# Results for the formation energy and band gap of crystals of space group I4mm

Calculations with PBE+D3(BJ) in GPAW gave the formation energy and band gap for 10 crystals of space group I4mm, which are tabulated below. Unlike the other columns, the mean atomic mass was derived from the formula rather than calculated.

```
crystal    mean atomic mass (u)  formation energy (eV/atom)  band gap (eV)
MgSn3O4                      56                      -1.570          1.327
Ag4I2BrCl                   100                      -0.389          1.027
MgSnO2                       44                      -1.880          1.894
Fe4Te3S                      80                      -0.154          0.000
InAuSn                      144                      -0.092          0.000
Sn3PbO4                      78                      -1.303          0.226
ZrGePb2O6                    67                      -2.015          2.562
PdPbBi                      174                      -0.217          0.000
Mg3PbO4                      43                      -1.963          2.667
CdPtSb3                     135                       0.039          0.000
```

The 5 crystals that contain oxygen had a mean band gap of 1.735 eV, compared with 0.205 eV for the others. The band gap tended to fall as the formation energy rose. One deviation concerned Ag4I2BrCl and Sn3PbO4. Although Ag4I2BrCl had the higher formation energy, with -0.389 eV/atom against -1.303 eV/atom, its band gap (1.027 eV) was larger than that of Sn3PbO4 (0.226 eV).

Calculations with PBE+D3(BJ) generally give band gaps below the measured ones.